For 14 crystals of three elements, the formation energy, density and volume per atom were calculated with PBEsol using GPAW, and the results are collected in the table below.

```
crystal,structure,formation energy (eV/atom),density (g/cm³),volume per atom (Å³)
Cu6Te5Se,Cm,-0.013,6.65,22.85
TiPdSi2,P2_1/m,-0.551,5.93,14.74
YScN2,P3m1,-1.766,4.46,15.07
Al3Co2Ru,P4/mmm,-0.604,6.90,12.04
AlGaNi2,Heusler,-0.545,7.49,11.86
BaMgGe,half-Heusler,-0.362,4.08,31.75
Ca3La3Sn2,Pmmm,-0.438,5.24,30.66
ZrSnSe4,I-4,-0.581,4.83,30.11
TaNbO5,Pm,-2.781,6.11,13.73
Sc5In2N7,C2/m,-1.406,5.69,11.52
Zn4TeS3,Amm2,-0.665,4.74,21.26
Li2SnTe3,Imm2,-0.520,4.50,31.71
FeCoNi2,F-43m,0.046,8.95,10.77
Al5NiCu,Cm,-0.222,4.25,14.34
```

As a rule, though not without exceptions, the crystals with a larger volume per atom are those with a lower density. One departure from the trend involves Ca3La3Sn2 and Al5NiCu. The volume per atom is 30.66 Å³ for Ca3La3Sn2 and 14.34 Å³ for Al5NiCu, whereas the density is 5.24 g/cm³ and 4.25 g/cm³ respectively, so the density of Ca3La3Sn2 is higher despite its larger volume per atom. Mean atomic mass decides the comparison here. At 96.80 u for Ca3La3Sn2 and 36.74 u for Al5NiCu, it more than offsets the larger volume per atom of Ca3La3Sn2, which is why Ca3La3Sn2 is denser. Another exception is found in Cu6Te5Se and Sc5In2N7. Although Cu6Te5Se has the larger volume per atom, at 22.85 Å³ compared with 11.52 Å³, its density is higher, being 6.65 g/cm³ against 5.69 g/cm³ for Sc5In2N7. Cu6Te5Se takes up more volume per atom than Sc5In2N7, yet its atoms weigh 91.52 u on average against 39.46 u. This heavier mean mass accounts for its greater density. If the table is divided according to whether the crystals contain tin, the 3 that do have a mean volume per atom of 30.83 Å³ and the rest 16.36 Å³.